The table below lists the minimum direct gap and lattice parameter a of 7 crystals with the wurtzite structure, calculated with PBE+D3(BJ) in ABINIT. The mean atomic mass in the table is not a calculated result. It follows directly from the formula.

| crystal | minimum direct gap (eV) | mean atomic mass (u) | a (Å) |
|---|---|---|---|
| ZnTe | 1.32 | 96 | 4.2927 |
| BeTe | 2.86 | 68 | 3.9326 |
| BeSe | 4.09 | 44 | 3.6013 |
| ZnO | 0.77 | 41 | 3.2526 |
| BP | 2.75 | 21 | 3.1691 |
| BeS | 5.15 | 21 | 3.3952 |
| BeO | 7.72 | 13 | 2.6889 |

In general, where the mean atomic mass is higher, the lattice parameter a is larger too, with some exceptions. ZnO does not fit this tendency. Its mean atomic mass is higher than that of BeS (41 u against 21 u), yet its lattice parameter a is smaller (3.2526 Å against 3.3952 Å). In the series BeO 2.6889 Å, BeS 3.3952 Å, BeSe 3.6013 Å, BeTe 3.9326 Å, only one element changes, moving down its group, and the lattice parameter a goes up at every step. The lattice parameter a ranges from 2.6889 Å for BeO up to 4.2927 Å for ZnTe.